Crystals that contain oxygen: band gaps

The following table gives the band gaps of 12 crystals that contain oxygen. The values are results of PBE0+D3(BJ)-ATM calculations carried out in the unnamed code. No relaxation was performed at this stage. The structures had already been relaxed with PBEsol. Only the mean atomic mass is not a computed value. It is given by the formula of each crystal.

```
crystal             band gap (eV)  mean atomic mass (u)
Ta3NbO10 (Cm)                 4.1                 56.84
TaNbO5 (C2/m)                 4.0                 50.55
TaNb3O10 (Cm)                 3.7                 44.26
Sr3Zr2TiO9 (Cmmm)             4.9                 42.48
ScGa2InO6 (Cm)                4.8                 39.52
ScAlGa4In2O12 (P1)            4.6                 38.62
Nb2O5 (P2/m)                  3.6                 37.97
AlGa2InO6 (Cm)                4.3                 37.72
ScAlGa2O6 (P1)                5.6                 30.74
Mg4ZrGeO8 (I-4)               5.6                 27.79
Mg2GeO4 (I-42d)               5.9                 26.46
Mg3ZnO4 (P4/mmm)              5.2                 25.29
```

The largest band gap belongs to Mg2GeO4 (5.9 eV) and the smallest to Nb2O5 (3.6 eV). Sorting the table by mean atomic mass shows the band gap decreasing for the most part.

A departure from this is found for Ta3NbO10 and Nb2O5. Although the mean atomic mass of Ta3NbO10 is higher (56.84 u versus 37.97 u), its band gap is larger (4.1 eV versus 3.6 eV). A further exception is Sr3Zr2TiO9: its mean atomic mass of 42.48 u is higher than the 37.72 u of AlGa2InO6, yet its band gap of 4.9 eV is larger than the 4.3 eV of AlGa2InO6. The 4 crystals that contain niobium have a mean band gap of 3.9 eV, the remainder one of 5.1 eV. ScAlGa4In2O12 and Nb2O5 are close in mean atomic mass, at 38.62 u and 37.97 u, yet distinctly apart in band gap, at 4.6 eV and 3.6 eV.

Whether all of these crystals can actually be made is not established by calculations of this kind, and some exist only as theoretical structures.